The following values of the effective electron mass, minimum direct gap and mean nearest-neighbour distance refer to 12 crystals that contain germanium and were obtained from MS2 calculations performed with VASP.

| crystal | electron mass (mₑ) | minimum direct gap (eV) | mean nearest-neighbour distance (Å) |
|---|---|---|---|
| Si2GeO6 (C2) | 0.532 | 5.15 | 1.6340 |
| GeO2 (P6_222) | 0.370 | 3.31 | 1.7572 |
| ZrSi2GeO8 (C2/m) | 0.857 | 3.42 | 1.8249 |
| SiGe3O8 (Immm) | 0.267 | 2.50 | 1.8330 |
| TiGeO3 (Amm2) | 1.057 | 2.42 | 1.8517 |
| HfGeO4 (I-4m2) | 0.486 | 3.61 | 1.9355 |
| HfGeO4 (Cmmm) | 0.332 | 1.89 | 1.9436 |
| ZrGeO4 (Pmn2_1) | 0.380 | 2.23 | 1.9515 |
| CaGeSn2O6 (P4/mmm) | 0.326 | 2.72 | 2.1701 |
| GeS2 (I-42d) | 0.772 | 3.39 | 2.2168 |
| Cs2PtGe2 (P-3m1) | 0.198 | 0.35 | 2.8055 |
| CsGeCl3 (cubic perovskite) | 0.180 | 1.00 | 2.8504 |

For most pairs of crystals in the table, the one with the larger mean nearest-neighbour distance has the smaller minimum direct gap. GeS2 and TiGeO3 illustrate that the relation is not strict: GeS2 has the larger mean nearest-neighbour distance of the two (2.2168 Å against 1.8517 Å), yet the larger minimum direct gap (3.39 eV against 2.42 eV). At the upper end of the mean nearest-neighbour distance values stands CsGeCl3, with 2.8504 Å. At the lower end stands Si2GeO6, with 1.6340 Å.